### Minimum direct gap, volume per atom and density of crystals of space group Pmm2

For 9 crystals of space group Pmm2, the minimum direct gap, volume per atom and density were calculated at the LDA level using Quantum ESPRESSO 7.5. The results are collected in the following table. The mean atomic mass is not a result of the calculations. It follows directly from the chemical formula.

```
crystal    minimum direct gap (eV)  mean atomic mass (u)  volume per atom (Å³)  density (g/cm³)
BaZr2PbO6                     3.60                 62.30                  14.2              7.3
Zr3TiO8                       2.87                 37.46                  10.5              5.9
Ta2O5                         2.70                 63.13                  11.9              8.8
ScNbPb2O6                     2.29                 64.83                  13.2              8.1
ZrTiPb2O6                     2.25                 64.95                  13.2              8.2
LaNbPb2O6                     1.92                 74.22                  16.5              7.5
MgPbSeS                       1.62                 85.63                  29.0              4.9
AlGa3SbP3                     0.73                 56.35                  21.5              4.4
Si4Ge3Sn                      0.28                 56.12                  22.0              4.2
```

Reading down the volume per atom column, the largest value is that of MgPbSeS, 29.0 Å³, and the smallest value is that of Zr3TiO8, 10.5 Å³. In general, the larger the volume per atom, the smaller the minimum direct gap, although the trend is not strict. The trend does not hold for every pair. BaZr2PbO6 has the larger volume per atom (14.2 Å³ against 11.9 Å³), yet its minimum direct gap is larger than that of Ta2O5 (3.60 eV against 2.70 eV). Of the crystals in the table, 6 contain oxygen. Their mean volume per atom is 13.2 Å³, against 24.2 Å³ for the others.

LDA usually gives volumes slightly smaller than measured, and therefore densities slightly too high. Whether every crystal in the list can be made is not decided by such calculations. Some of them are purely hypothetical.